The formation energy and density of 11 crystals that contain ruthenium in this table come from WC calculations in SIESTA.

```
crystal,structure,formation energy (eV/atom),density (g/cm³)
NaScRu2O6,I-42m,-1.7359,5.6
NbRuO4,Cmmm,-1.9584,6.4
Ti2Al2Ni2CuRu,P4mm,-0.5202,6.8
MnCoRu2O6,R3,-1.1695,6.9
Al3GaRu2,C2,-0.6231,7.0
RuSe2,rutile,-0.1432,7.0
NiRu3,P-6m2,0.0656,11.7
NiRhRu2,Pmmm,0.1234,11.7
NiRu5,P-3m1,0.0538,11.9
Ta3Ru5W2,P4/mmm,-0.1009,15.4
Pt3Ru,Cu3Au type,0.0643,19.4
```

Where the density is higher, the formation energy is usually higher too. Ta3Ru5W2 does not fit this trend. Its density is higher than that of NiRu3 (15.4 g/cm³ against 11.7 g/cm³), yet its formation energy is lower (-0.1009 eV/atom against 0.0656 eV/atom).